# Results for crystals of three elements, band gaps

Below are 13 crystals of three elements with their band gaps. The values were calculated with r2SCAN, using GPAW. The structures used here were relaxed beforehand with PBE. The mean atomic mass is not an output of the calculations but is fixed by the formula.

| crystal | structure | mean atomic mass (u) | band gap (eV) |
|---|---|---|---|
| Pb2SeS | R-3m | 131.36 | 0.69 |
| LaIrGe3 | I4mm | 109.80 | 0.00 |
| Sn2SeS | Pmmn | 87.11 | 0.00 |
| TiTa2C3 | P-3m1 | 74.30 | 0.00 |
| Al2GaAs3 | I-4m2 | 58.08 | 1.60 |
| Zr3HfO8 | P-42m | 48.35 | 4.68 |
| ScTaO4 | Cmc2_1 | 48.32 | 3.89 |
| LiTaO3 | C2/c | 47.18 | 4.64 |
| WMoO6 | P4/mmm | 46.97 | 0.15 |
| ScGaN2 | P4/mmm | 35.67 | 0.00 |
| CaCuO2 | P4/mmm | 33.91 | 0.00 |
| Al3GaO6 | R3 | 24.67 | 5.31 |
| MgSiN2 | P-6m2 | 20.10 | 0.58 |

For LiTaO3 and WMoO6, the mean atomic mass hardly differs (47.18 u, 46.97 u), while the band gap does (4.64 eV, 0.15 eV). Sorting by mean atomic mass does not sort the band gap in any recognizable way. The 6 crystals that contain oxygen have a mean band gap of 3.11 eV. For the others the mean is 0.41 eV.